### Data on films with (11-20) faces: surface energy and mean nearest-neighbour distance

The table below lists the surface energy and mean nearest-neighbour distance of 8 films with (11-20) faces, all calculated with SevenNet-l3i5 in SevenNet.

\begin{tabular}{lrrrr}
\hline
crystal & crystal structure & film & surface energy (J/m²) & mean nearest-neighbour distance (Å) \\
\hline
In3AsP2(11-20) & P3m1 & 4.2 Å & 0.4 & 2.55 \\
MgZn3O4(11-20) & P3m1 & 8.2 Å & 1.0 & 1.95 \\
GaP(11-20) & wurtzite & 3.9 Å & 0.5 & 2.31 \\
NiTe(11-20) & NiAs type & 6.0 Å & 0.4 & 2.52 \\
HfMoCN(11-20) & P3m1 & 8.9 Å & 2.0 & 2.10 \\
BP(11-20) & R-3m & 9.7 Å & 1.6 & 1.84 \\
PbClF(11-20) & P6\_3/mmc & 8.5 Å & 0.2 & 2.52 \\
InN(11-20) & wurtzite & 7.1 Å & 1.2 & 2.12 \\
\hline
\end{tabular}

Of all the crystals in the table, HfMoCN(11-20) shows the highest surface energy (2.0 J/m²) and PbClF(11-20) the lowest (0.2 J/m²). There is a general tendency for the mean nearest-neighbour distance to be smaller in crystals whose surface energy is higher. In3AsP2(11-20) and PbClF(11-20) go against this: In3AsP2(11-20) has the higher surface energy of the two (0.4 J/m² against 0.2 J/m²), yet its mean nearest-neighbour distance is larger (2.55 Å against 2.52 Å).